**Crystals that contain tellurium: transverse speed of sound and formation energy**

The table below lists the transverse speed of sound and formation energy of 10 crystals that contain tellurium, all calculated with MACE-MPA-0+D3(BJ) in MACE 0.3.16.

| crystal | structure | transverse speed of sound (km/s) | formation energy (eV/atom) |
|---|---|---|---|
| Cd3Te3O10 | P2_1 | 1.912 | −1.273 |
| TeSeO6 | P2_1/c | 3.929 | −0.691 |
| NaSbTeSe | P2/m | 1.917 | −0.560 |
| Zn2Cd2TeSe3 | Fmm2 | 1.746 | −0.545 |
| Zn3Te2S | Cmc2_1 | 1.981 | −0.530 |
| MgZn5Hg2Te4S4 | P1 | 1.578 | −0.500 |
| Zn2Cd2Te3Se | R3m | 1.617 | −0.380 |
| Zn2CdTe3 | Cmc2_1 | 1.740 | −0.373 |
| CdTe2 | Pa-3 | 1.448 | −0.211 |
| Sb4Te3S3 | C2/m | 1.450 | −0.204 |

As a rule, a higher formation energy tends to come with a lower transverse speed of sound in this table, though not in every case. An exception appears with Zn3Te2S and Cd3Te3O10. Although Zn3Te2S has the higher formation energy (−0.530 eV/atom against −1.273 eV/atom), its transverse speed of sound of 1.981 km/s is higher than the 1.912 km/s of Cd3Te3O10.

Zn2CdTe3 and MgZn5Hg2Te4S4 also go against the tendency. The formation energy of Zn2CdTe3 is higher (−0.373 eV/atom versus −0.500 eV/atom), and still the transverse speed of sound of Zn2CdTe3, at 1.740 km/s, is higher than that of MgZn5Hg2Te4S4, at 1.578 km/s. The transverse speed of sound ranges from 1.448 km/s for CdTe2 up to 3.929 km/s for TeSeO6.